# Computed formation energy, volume per atom, density of states near the Fermi level and density of crystals of space group Pmm2 that contain tin

Each row holds one of 11 crystals of space group Pmm2 that contain tin. The columns give formation energy, volume per atom, density of states near the Fermi level and density. The values come from calculations with PBEsol in VASP.

| crystal | formation energy (eV/atom) | volume per atom (Å³) | DOS within 0.2 eV of the Fermi level (states/eV per atom) | density (g/cm³) |
|---|---|---|---|---|
| TiSnPbC | 0.903 | 21.12 | 0.6 | 7.58 |
| Cd3Pt3Sn2 | -0.158 | 19.19 | 0.4 | 12.55 |
| TiGeSnC | 0.373 | 18.93 | 0.6 | 5.51 |
| ZrAg5Sn2 | -0.088 | 18.83 | 0.4 | 9.57 |
| MgSnP2C2 | 0.331 | 18.82 | 0.3 | 3.37 |
| Zn3CuSn2 | 0.099 | 18.73 | 0.3 | 7.34 |
| Zn3Ag3Sn2 | 0.025 | 18.26 | 0.3 | 8.61 |
| ZrSiSnC | 0.301 | 18.12 | 0.7 | 5.73 |
| CuAg5Sn2 | -0.014 | 17.49 | 0.3 | 9.97 |
| Cu3Ag3SnSb | 0.066 | 16.38 | 0.2 | 9.56 |
| Cu5PdSn2 | -0.130 | 14.16 | 0.3 | 9.70 |

At 0.903 eV/atom, TiSnPbC has the highest formation energy in the table. At the other end stands Cd3Pt3Sn2, with -0.158 eV/atom. A higher density mostly goes with a lower formation energy. This is a tendency, not a strict rule. The tendency fails for TiSnPbC and MgSnP2C2. The density is 7.58 g/cm³ for TiSnPbC and 3.37 g/cm³ for MgSnP2C2. The formation energy is 0.903 eV/atom for TiSnPbC and 0.331 eV/atom for MgSnP2C2, so that of TiSnPbC is higher. Crystals that contain carbon number 4. Their formation energy averages 0.477 eV/atom. The rest average -0.029 eV/atom.